The lattice parameter a and density in this table rest on calculations with SevenNet-0 in SevenNet and cover 7 crystals of space group P-3. The calculations do not produce the mean atomic mass. The formula alone determines it.

| crystal | a (Å) | density (g/cm³) | mean atomic mass (u) |
|---|---|---|---|
| SrLi2MgP2O8 | 5.05 | 3.4 | 22.55 |
| K3NaW2O6 | 6.35 | 4.0 | 50.33 |
| BaLi2MgP2O8 | 5.10 | 3.7 | 26.10 |
| Mg4As2O9 | 5.09 | 4.2 | 26.07 |
| K2Si2Pb2O7 | 5.74 | 4.9 | 50.83 |
| Tl2SnAs2S6 | 6.75 | 4.9 | 79.06 |
| CaLi2MgP2O8 | 5.03 | 3.0 | 19.16 |

The table shows a tendency for the lattice parameter a to be larger when the mean atomic mass is higher. K2Si2Pb2O7 runs against this trend. Its mean atomic mass is higher than that of K3NaW2O6 (50.83 u against 50.33 u), yet its lattice parameter a is smaller (5.74 Å against 6.35 Å).

Averaged over the 4 crystals that contain magnesium, the lattice parameter a is 5.07 Å. The remaining crystals average 6.28 Å. In the series CaLi2MgP2O8 5.03 Å, SrLi2MgP2O8 5.05 Å, BaLi2MgP2O8 5.10 Å, one element moves down its group of the periodic table, and the lattice parameter a rises at each step. Tl2SnAs2S6 shows the largest lattice parameter a in the table, at 6.75 Å, while CaLi2MgP2O8 shows the smallest lattice parameter a, at 5.03 Å.